The table below gives the calculated density, volume per atom and formation energy of 6 crystals that contain cadmium, obtained with PBEsol in Quantum ESPRESSO.

<table>
<tr><th>crystal</th><th>density (g/cm³)</th><th>volume per atom (Å³)</th><th>formation energy (eV/atom)</th></tr>
<tr><td>BaCd3O4 (Pm-3m)</td><td>7.4</td><td>15.2</td><td>-1.26</td></tr>
<tr><td>Cd3Te2S (P-3m1)</td><td>7.0</td><td>24.5</td><td>-0.31</td></tr>
<tr><td>BeCdPb2As4 (I-42m)</td><td>6.7</td><td>26.0</td><td>0.04</td></tr>
<tr><td>Cd3SnS4 (P4/mmm)</td><td>5.9</td><td>20.6</td><td>-0.53</td></tr>
<tr><td>MgCd2S3 (Immm)</td><td>5.0</td><td>18.9</td><td>-0.85</td></tr>
<tr><td>Cd2AsCl (R3m)</td><td>4.8</td><td>28.8</td><td>-0.34</td></tr>
</table>

The formation energy ranges from -1.26 eV/atom for BaCd3O4 to 0.04 eV/atom for BeCdPb2As4. On the whole, the volume per atom is larger where the formation energy is higher. Not every pair fits. Cd3Te2S has a formation energy of -0.31 eV/atom and Cd2AsCl one of -0.34 eV/atom, yet the volume per atom of Cd3Te2S (24.5 Å³) is smaller than that of Cd2AsCl (28.8 Å³).